## Minimum direct gap, electron affinity, mean nearest-neighbour distance and surface energy of films that contain indium

The table below lists the minimum direct gap, electron affinity, mean nearest-neighbour distance and surface energy of 12 films that contain indium, all calculated with LDA in SIESTA.

| crystal | crystal structure | film | minimum direct gap (eV) | electron affinity (eV) | mean nearest-neighbour distance (Å) | surface energy (J/m²) |
|---|---|---|---|---|---|---|
| GaInTeS(100) | Pmn2_1 | 6.1 Å | 0.3 | 4.88 | 2.52 | 0.67 |
| InN(110) | zinc blende | 10.6 Å | 0.5 | 4.98 | 2.11 | 1.64 |
| ScInN2(110) | P4/mmm | 9.2 Å | 0.6 | 3.82 | 2.20 | 1.23 |
| InAs(110) | zinc blende | 10.9 Å | 0.7 | 4.33 | 2.62 | 0.66 |
| Sc5InN6(100) | C2/m | 6.8 Å | 0.7 | 3.09 | 2.19 | 1.62 |
| GaInSb2(11-20) | P3m1 | 11.1 Å | 0.8 | 3.90 | 2.67 | 0.50 |
| InSb(110) | zinc blende | 9.1 Å | 0.9 | 3.87 | 2.80 | 0.54 |
| InCuTe2(110) | I-42d | 8.7 Å | 0.9 | 4.04 | 2.58 | 0.50 |
| GaInTe5(100) | I-4 | 7.9 Å | 1.0 | 4.30 | 2.67 | 0.36 |
| InP(10-10) | wurtzite | 14.6 Å | 1.0 | 4.26 | 2.51 | 0.71 |
| InCuSe2(110) | I-42d | 4.1 Å | 1.3 | 4.27 | 2.43 | 0.50 |
| In2O3(0001) | R-3c | 4.9 Å | 1.3 | 4.68 | 2.03 | 1.52 |

Of all the entries, InN(110) shows the largest electron affinity (4.98 eV) and Sc5InN6(100) the smallest (3.09 eV). There is no obvious connection between the mean nearest-neighbour distance and the electron affinity across these crystals.